Here are 9 point defects in crystals that contain tungsten with their change in volume per atom and density of states near the Fermi level. Every value was computed with PBEsol, and the runs were done in GPAW.

| crystal | crystal structure | defect | change in volume (%) | DOS within 0.4 eV of the Fermi level (states/eV per atom) |
|---|---|---|---|---|
| RuWP2 | Pmn2_1 | 25% Zr | 4.35 | 0.59 |
| TaNbW2C4 | P3m1 | Sb-doped, cell of 32 atoms | 1.54 | 0.39 |
| TiWN2 | P-6m2 | 25% C | 1.42 | 0.40 |
| W7Mo | Pm-3 | 25% Pb | 1.05 | 0.56 |
| WMo2C3 | P-6m2 | 12.5% Nb | 0.81 | 0.25 |
| RuWO5 | Amm2 | 20% N, +0.75% biaxial strain in the (100) plane | 0.04 | 0.42 |
| Al12W | Im-3 | Ga-doped, cell of 26 atoms | −0.03 | 0.33 |
| WB2 | P6_3/mmc | 3.12% C | −0.31 | 0.29 |
| WMoSi4 | Imma | 25% Mn | −1.61 | 0.18 |

At the top of the range, the density of states near the Fermi level of RuWP2 with 25% Zr is highest, at 0.59 states/eV per atom. At the bottom sits WMoSi4 with 25% Mn, with 0.18 states/eV per atom. Sorting the table by density of states near the Fermi level shows that the change in volume per atom mostly increases along with it, in the sense that a higher density of states near the Fermi level tends to go with a larger change in volume per atom. Compare W7Mo with 25% Pb with Sb-doped TaNbW2C4: the density of states near the Fermi level is higher for W7Mo with 25% Pb (0.56 states/eV per atom against 0.39 states/eV per atom), while the change in volume per atom is smaller (1.05 % against 1.54 %). We also see an exception in Ga-doped Al12W compared with WMo2C3 with 12.5% Nb. At 0.33 states/eV per atom, Ga-doped Al12W has a higher density of states near the Fermi level than WMo2C3 with 12.5% Nb (0.25 states/eV per atom), but a smaller change in volume per atom (−0.03 % against 0.81 %).